Calculated elastic constant C44 and transverse speed of sound for crystals that contain magnesium

Here we have 12 crystals that contain magnesium, and the table gives their elastic constant C44 and transverse speed of sound as we calculate them with PBE in VASP 6.6.1.

| crystal | structure | C44 (GPa) | transverse speed of sound (km/s) |
|---|---|---|---|
| Mg2ZrHfO6 | P4/mmm | 47.15 | 3.80 |
| Mg3Zn2CdS6 | P3m1 | 18.15 | 2.65 |
| Mg3As2 | P-3m1 | 23.36 | 2.58 |
| YMg | CsCl type | 38.85 | 2.49 |
| Mg3Se2S | I-4m2 | 25.19 | 2.47 |
| Mg3HgS4 | P3m1 | 16.57 | 2.28 |
| Mg3HgSeS3 | P3m1 | 15.12 | 2.14 |
| MgCdSeS | P3m1 | 14.47 | 2.06 |
| MgCd3SeS3 | P3m1 | 14.58 | 1.98 |
| Mg2Pt | antifluorite | 23.03 | 1.98 |
| MgCd3Te2Se2 | P3m1 | 11.80 | 1.65 |
| MgCdTe2 | P3m1 | 10.52 | 1.64 |

If we compare any two crystals, the one with the higher transverse speed of sound most often has the higher elastic constant C44 as well. Take Mg3Zn2CdS6 and Mg3Se2S. The transverse speed of sound of Mg3Zn2CdS6 is higher, 2.65 km/s against 2.47 km/s, but its elastic constant C44, 18.15 GPa, is lower than that of Mg3Se2S, 25.19 GPa.